Calculated effective hole mass and band gap for crystals that contain niobium

Here are 12 crystals that contain niobium with their effective hole mass and band gap. Every value comes from a PBEsol calculation in CP2K 2026.2. Band gaps from PBEsol are usually smaller than measured ones.

```
crystal              hole mass (mₑ)  band gap (eV)
LuScTaNbO8 (P2)                 2.6          3.657
LaScTaNbO8 (I-4)                1.7          3.573
YScTaNbO8 (P2)                  1.8          3.507
Y2TaNbO8 (P2)                   1.7          3.487
LaScNb2O8 (I-4)                 1.7          3.437
KLiNb2O6 (R32)                  2.0          1.869
TiNbAlO6 (P4_2nm)               1.9          1.813
SrLi2Nb2O7 (I4/mmm)             1.6          1.511
TaNbAg2O6 (R-3)                 1.8          1.252
Na2NbBiO6 (R-3)                 4.9          0.917
Sr2ScNbO6 (P4/mmm)              1.5          0.841
Cs4NbGaCl12 (R-3m)              2.8          0.538
```

The largest effective hole mass belongs to Na2NbBiO6, at 4.9 mₑ, and the smallest effective hole mass to Sr2ScNbO6, at 1.5 mₑ. There is no clear pattern between effective hole mass and band gap across these crystals.